Summary of Debye temperature, Poisson's ratio and volume per atom for crystals that contain oxygen

Below are 19 crystals that contain oxygen. Their Debye temperature, Poisson's ratio and volume per atom were calculated using SevenNet-0 as implemented in SevenNet 0.13.0. Note on the columns: the mean atomic mass is taken from the formula, not calculated.

| crystal | structure | elastic Debye temperature (K) | Poisson's ratio | volume per atom (Å³) | mean atomic mass (u) |
|---|---|---|---|---|---|
| InCu3O2 | Pmma | 198.03 | 0.4174 | 14.893 | 56.2 |
| MgZn2Cd3O6 | Cm | 308.97 | 0.3785 | 14.506 | 49.0 |
| NbSb3O10 | Cm | 314.30 | 0.3765 | 14.473 | 44.2 |
| Mg2ZnCd3O6 | Cm | 324.77 | 0.3721 | 14.491 | 45.6 |
| Bi2SeO6 | Ccce | 269.32 | 0.3682 | 14.406 | 65.9 |
| TiVO4 | C2/c | 535.82 | 0.3673 | 10.566 | 27.1 |
| La2AlRuO6 | P4/mmm | 417.54 | 0.3659 | 11.879 | 50.2 |
| Zn3Ga2GeO8 | Cm | 434.93 | 0.3628 | 11.154 | 38.3 |
| ScZnInO4 | R3m | 431.54 | 0.3512 | 13.065 | 41.3 |
| HfTiO | P2/c | 393.28 | 0.3486 | 13.573 | 80.8 |
| La2YAlO6 | R-3 | 398.85 | 0.3356 | 13.423 | 49.0 |
| HfTi2NbO8 | Cmm2 | 543.90 | 0.3221 | 11.636 | 41.3 |
| Mg2Zn2SiGeO8 | Imm2 | 631.30 | 0.2974 | 10.217 | 29.1 |
| CaInAsO | P6_3mc | 259.61 | 0.2786 | 22.178 | 61.5 |
| Na6Li2HfO6 | P1 | 427.77 | 0.2669 | 12.496 | 28.4 |
| Ba4Hf2TiNbO12 | I4/mmm | 471.52 | 0.2639 | 14.335 | 62.0 |
| MgWO4 | Cmcm | 337.44 | 0.2216 | 14.006 | 45.4 |
| Ti2GeO6 | C2 | 309.12 | 0.1404 | 18.381 | 29.4 |
| SiO2 | Pna2_1 | 510.57 | −0.0402 | 15.597 | 20.0 |

The Debye temperature ranges from 198.03 K for InCu3O2 to 631.30 K for Mg2Zn2SiGeO8. Crystals with a higher Debye temperature tend to have a smaller volume per atom. One exception is SiO2, whose Debye temperature of 510.57 K is higher than the 393.28 K of HfTiO, whilst its volume per atom, 15.597 Å³, is larger than 13.573 Å³. These calculations say nothing about whether every crystal here can be made, and some are known only on paper.